## Crystals of space group P-4m2 compared by net spin moment per atom and mean nearest-neighbour distance

The table below lists the net spin moment per atom and mean nearest-neighbour distance of 13 crystals of space group P-4m2, all calculated with PBE in VASP.

```
crystal,net moment per atom (μB),mean nearest-neighbour distance (Å)
Na2MnZnSb2,0.000,2.932
MgMnTe2,0.000,2.747
Mn3IrN,0.000,2.076
Hf2TiNbO8,0.032,2.016
Cd2Co3Cu3N2,0.223,2.101
Sc2Fe3Ru3C2,0.235,2.128
HfMoSe4,0.330,2.683
La2MnRuSi2,0.356,2.669
La2FeMoSi2,0.363,2.699
FeNi3PdPt3,0.797,2.601
Mn2Ni3Rh3,0.823,2.578
FeCo3Pt4,1.169,2.612
MnCo4Ni3,1.422,2.477
```

Sorting the crystals by net spin moment per atom does not bring any clear order to the mean nearest-neighbour distance. The mean nearest-neighbour distance ranges from 2.016 Å for Hf2TiNbO8 up to 2.932 Å for Na2MnZnSb2.